Crystals that contain selenium: effective electron mass, effective hole mass and formation energy

For 9 crystals that contain selenium, the effective electron mass, effective hole mass and formation energy were calculated with rev-vdW-DF2, using VASP. The results are given in the following table.

| crystal | structure | electron mass (mₑ) | hole mass (mₑ) | formation energy (eV/atom) |
|---|---|---|---|---|
| MnPSe3 | C2/m | 1.514 | 0.65 | −0.199 |
| PdPtSe3S | P2_1 | 0.423 | 0.62 | −0.268 |
| Ge3SnSe4 | Cc | 0.225 | 0.46 | −0.301 |
| Bi6Te3Se4S2 | P-1 | 0.130 | 0.26 | −0.313 |
| Ge2SeS | Cc | 0.247 | 0.43 | −0.314 |
| Ge2SbSe2I3 | Cmcm | 0.290 | 1.49 | −0.399 |
| PtSn2SeS5 | P3m1 | 0.383 | 1.59 | −0.456 |
| In4TeSeS2 | Cm | 0.091 | 0.16 | −0.474 |
| Ga7InSe7S | P3m1 | 0.104 | 0.20 | −0.561 |

In most cases, a higher formation energy was accompanied by a larger effective electron mass. An exception to this tendency was Ge3SnSe4: its formation energy was higher than that of PtSn2SeS5 (−0.301 eV/atom against −0.456 eV/atom), yet its effective electron mass was smaller (0.225 mₑ against 0.383 mₑ).